# Lattice parameter a and formation energy across a set of crystals of the NiAs type

We have now calculated the lattice parameter a and formation energy for 19 crystals of the NiAs type, using PBE in CP2K, and the results are collected in the table. We did not calculate the mean atomic mass. It is simply worked out from the formula.

```
crystal  a (Å)  mean atomic mass (u)  formation energy (eV/atom)
CoTe     3.949                 93.27                       0.088
PdBi     4.355                157.70                      -0.238
BN       2.504                 12.41                       0.578
RuGe     3.474                 86.85                      -0.070
SnSb     4.333                120.23                       0.050
WP       3.227                107.41                      -0.366
PtSb     4.259                158.42                      -0.328
FePd     2.730                 81.13                      -0.009
TiSb     4.061                 84.81                      -0.461
HfGe     3.821                125.56                      -0.498
PdSe     3.884                 92.70                      -0.231
ZnS      3.630                 48.72                      -0.511
VP       3.148                 40.96                      -0.872
PtGe     3.891                133.86                      -0.410
NiSb     4.010                 90.23                      -0.171
MoAs     3.348                 85.44                      -0.148
PdSb     4.184                114.09                      -0.323
PtPb     4.415                201.14                      -0.208
LiCl     3.568                 21.20                      -1.748
```

PtPb comes out on top for lattice parameter a with 4.415 Å, while BN sits at the bottom with 2.504 Å. On the whole, the lattice parameter a follows the mean atomic mass upward, although some crystals may not fit the trend. The trend does not hold for WP compared with TiSb. With 107.41 u against 84.81 u, WP has the higher mean atomic mass, but its lattice parameter a of 3.227 Å is smaller than that of TiSb, which is 4.061 Å. The lattice parameter a grows steadily along NiSb 4.010 Å, PdSb 4.184 Å, PtSb 4.259 Å, where only one element moves down its group. The mean lattice parameter a is 4.169 Å among the 5 crystals that contain antimony and 3.567 Å among those that don't.